Calculated electron affinity, ionisation energy, band gap and surface energy of films with (11-20) faces

The table lists the electron affinity, ionisation energy, band gap and surface energy of 11 films with (11-20) faces, calculated with PBE+D3(BJ) in CP2K 2026.2.

| crystal | crystal structure | film | electron affinity (eV) | ionisation energy (eV) | band gap (eV) | surface energy (J/m²) |
|---|---|---|---|---|---|---|
| InN(11-20) | wurtzite | 7.1 Å | 4.9 | 5.44 | 0.5 | 1.5 |
| NaLaO2(11-20) | R-3m | 7.2 Å | 1.2 | 3.65 | 2.4 | 1.3 |
| Al2AsP(11-20) | R3m | 9.9 Å | 4.5 | 5.40 | 0.9 | 1.1 |
| CaCd2P2(11-20) | P-3m1 | 4.3 Å | 3.6 | 4.66 | 1.1 | 1.0 |
| RbLuSe2(11-20) | R-3m | 6.2 Å | 2.4 | 3.94 | 1.5 | 0.8 |
| GeSnPbC(11-20) | R3m | 4.1 Å | 4.1 | 4.66 | 0.6 | 0.7 |
| GaAlSb2(11-20) | R3m | 4.4 Å | 3.7 | 4.87 | 1.1 | 0.6 |
| AlGaBiAs(11-20) | R3m | 8.6 Å | 3.9 | 4.51 | 0.7 | 0.5 |
| AlGaInSb3(11-20) | P3m1 | 4.4 Å | 3.7 | 4.83 | 1.1 | 0.5 |
| ZnCdSeS(11-20) | R3m | 4.1 Å | 3.7 | 5.93 | 2.2 | 0.5 |
| CaCdAsBr(11-20) | P-6m2 | 7.2 Å | 2.8 | 4.46 | 1.7 | 0.2 |

As a rule, a larger electron affinity goes with a smaller band gap, though the pattern is not strict. ZnCdSeS(11-20) and CaCd2P2(11-20) go against this tendency. The electron affinity of ZnCdSeS(11-20) is larger (3.7 eV against 3.6 eV), while its band gap is larger: 2.2 eV against 1.1 eV. The largest band gap in the table belongs to NaLaO2(11-20) (2.4 eV), the smallest to InN(11-20) (0.5 eV). The 3 crystals that contain cadmium have a mean band gap of 1.7 eV, compared with 1.1 eV for the others.